# Band gap and mean nearest-neighbour distance of crystals of space group P6_3/mmc

Below you'll find band gap and mean nearest-neighbour distance for 8 crystals of space group P6_3/mmc. These are calculated values. I used VASP 6.6.1 with N12. The mean atomic mass is not a result of the runs. It comes from the formula.

| crystal | mean atomic mass (u) | band gap (eV) | mean nearest-neighbour distance (Å) |
|---|---|---|---|
| Pt | 195 | 0.00 | 2.7603 |
| LuAuO2 | 101 | 2.55 | 2.0714 |
| BaPdSe3 | 96 | 0.00 | 2.6925 |
| Ge | 73 | 0.00 | 2.4534 |
| ScAuO2 | 68 | 1.98 | 2.0522 |
| BaPdS3 | 68 | 0.18 | 2.5548 |
| BaPdO3 | 58 | 1.50 | 2.1713 |
| SrO | 52 | 2.75 | 2.4470 |

If you sort by mean nearest-neighbour distance, the band gap mostly drops as you go. A larger mean nearest-neighbour distance tends to mean a smaller band gap. It doesn't hold for every pair. SrO has a mean nearest-neighbour distance of 2.4470 Å and ScAuO2 one of 2.0522 Å. Still, the band gap of SrO (2.75 eV) is larger than that of ScAuO2 (1.98 eV). Ge and SrO have nearly the same mean nearest-neighbour distance, 2.4534 Å and 2.4470 Å. Their band gaps differ clearly: 0.00 eV against 2.75 eV.